**Ionisation energy, electron affinity and minimum direct gap computed for films that contain silicon**

For this table I ran GPAW with HSE06@PBE on 11 films that contain silicon and took their ionisation energy, electron affinity and minimum direct gap from the output. The crystal structures I started from were relaxed with PBE.

| crystal | crystal structure | film | ionisation energy (eV) | electron affinity (eV) | minimum direct gap (eV) |
|---|---|---|---|---|---|
| SiPbC2(11-20) | P3m1 | 6.8 Å | 5.188 | 4.423 | 0.83 |
| CdSiAs2(110) | I-42d | 8.5 Å | 5.480 | 4.029 | 1.48 |
| SiO2(10-10) | R32 | 9.3 Å | 9.305 | 3.659 | 5.65 |
| Si2Ge3Sn(100) | I-4m2 | 8.2 Å, H-capped | 4.729 | 3.242 | 1.49 |
| HfSiO4(100) | I-4m2 | 3.7 Å | 8.636 | 3.130 | 5.81 |
| Si3Ge(11-20) | R3m | 5.9 Å, H-capped | 5.200 | 3.050 | 2.15 |
| MgSiN2(11-20) | R3m | 7.7 Å | 5.764 | 2.974 | 2.79 |
| SiGe(110) | zinc blende | 6.0 Å, H-capped | 5.098 | 2.924 | 2.17 |
| Si5Ge(100) | I-4m2 | 3.9 Å, H-capped | 5.505 | 2.631 | 2.87 |
| HfSiC2(11-20) | P3m1 | 8.3 Å | 4.023 | 2.617 | 1.53 |
| SiC(10-10) | wurtzite | 16.1 Å, H-capped | 5.493 | 1.980 | 3.88 |

Where the ionisation energy is higher, the minimum direct gap is mostly larger as well. An exception I noticed is SiPbC2(11-20): its ionisation energy of 5.188 eV is above the 4.023 eV of HfSiC2(11-20), but its minimum direct gap, 0.83 eV, is smaller than the 1.53 eV I get for HfSiC2(11-20). CdSiAs2(110) is another exception: its ionisation energy is higher than that of SiGe(110) (5.480 eV against 5.098 eV), yet its minimum direct gap is smaller (1.48 eV against 2.17 eV).